Here are 8 films with (110) faces, each with its net spin moment per atom and density of states near the Fermi level as calculated using LDA (VWN) in FLEUR. The crystal structures had already been relaxed with PBE before these calculations were made.

| crystal | crystal structure | film | net moment per atom (μB) | DOS within 0.2 eV of the Fermi level (states/eV per atom) |
|---|---|---|---|---|
| NiPt(110) | P4/mmm | 9.6 Å | 0.5 | 1.770 |
| MnSb4(110) | – | 8 Å, Sb at the surface | 0.7 | 0.595 |
| MnBiSb3(110) | – | 8 Å, Bi at the surface | 0.7 | 0.660 |
| MnAlAu2(110) | Heusler | 4.5 Å | 1.1 | 0.530 |
| FeRu(110) | CsCl type | 10.5 Å | 1.5 | 1.503 |
| Fe2NiRu(110) | P4/mmm | 4.2 Å | 1.7 | 1.843 |
| MnFeNi2(110) | Pmmm | 8.3 Å | 1.9 | 0.882 |
| FeCo(110) | CsCl type | 12.1 Å | 2.2 | 0.748 |

In this table, the density of states near the Fermi level does not rise or fall in any consistent way with the net spin moment per atom. The 4 crystals that contain iron have a mean net spin moment per atom of 1.8 μB, against 0.8 μB for the rest.